Formation energy, lattice parameter a and bulk modulus of crystals of space group Pm-3m that contain silicon

I calculated formation energy, lattice parameter a and bulk modulus for 7 crystals of space group Pm-3m that contain silicon with r2SCAN, using VASP. The results are collected in the table below.

\begin{tabular}{lrrr}
\hline
crystal & formation energy (eV/atom) & a (Å) & bulk modulus (GPa) \\
\hline
Mg8SiGe3 & -0.3097 & 6.355 & 57 \\
Mg8Si3Ge & -0.2386 & 6.337 & 58 \\
Ca3SiO & -1.6376 & 4.707 & 66 \\
NiPt3Si8 & -0.3872 & 5.679 & 160 \\
Ni3PtSi8 & -0.3448 & 5.489 & 161 \\
Ni3IrSi8 & -0.4169 & 5.455 & 177 \\
NiIr3Si8 & -0.5117 & 5.604 & 193 \\
\hline
\end{tabular}

Crystals with a higher formation energy mostly have a larger lattice parameter a as well. Mg8Si3Ge and Mg8SiGe3 are an exception. Mg8Si3Ge has the higher formation energy (-0.2386 eV/atom against -0.3097 eV/atom). Yet its lattice parameter a is smaller, at 6.337 Å against 6.355 Å. The largest value of formation energy in this set, -0.2386 eV/atom, is that of Mg8Si3Ge. The smallest, -1.6376 eV/atom, is that of Ca3SiO.